We calculated density of states near the Fermi level, density and volume per atom for 7 crystals that contain silver. The method was PBEsol. The program was VASP. The results are listed below. Unlike the other columns, the mean atomic mass needs no calculation. It is fixed by the formula.

\begin{tabular}{lrrrrr}
\hline
crystal & structure & DOS within 0.2 eV of the Fermi level (states/eV per atom) & mean atomic mass (u) & density (g/cm³) & volume per atom (Å³) \\
\hline
BaIn2AgRh & I4mm & 0.60 & 116 & 7.844 & 24.5 \\
AgAuSn3 & C2 & 0.37 & 132 & 9.275 & 23.7 \\
Cd3Ag3AsP2 & P-6 & 0.32 & 89 & 7.913 & 18.6 \\
ScCdAg2 & Heusler & 0.63 & 93 & 8.428 & 18.4 \\
CdAg3 & Pnnm & 0.27 & 109 & 10.438 & 17.3 \\
Al3Ag & Cmmm & 0.35 & 47 & 4.812 & 16.3 \\
Al5Cu3Ag2 & Cm & 0.23 & 54 & 5.978 & 15.0 \\
\hline
\end{tabular}

The density ranges from 4.812 g/cm³ for Al3Ag to 10.438 g/cm³ for CdAg3. Crystals with a higher mean atomic mass mostly have a higher density as well. BaIn2AgRh and ScCdAg2 are one exception to this. The mean atomic mass of BaIn2AgRh is higher (116 u against 93 u). Its density is lower (7.844 g/cm³ against 8.428 g/cm³). Density equals mean atomic mass over volume per atom. The atoms of BaIn2AgRh are heavier than those of ScCdAg2. They also take up more room, at 24.5 Å³ against 18.4 Å³. The volume wins, so BaIn2AgRh is the less dense crystal. For the 3 crystals that contain cadmium, the density averages 8.926 g/cm³. For all others it averages 6.977 g/cm³.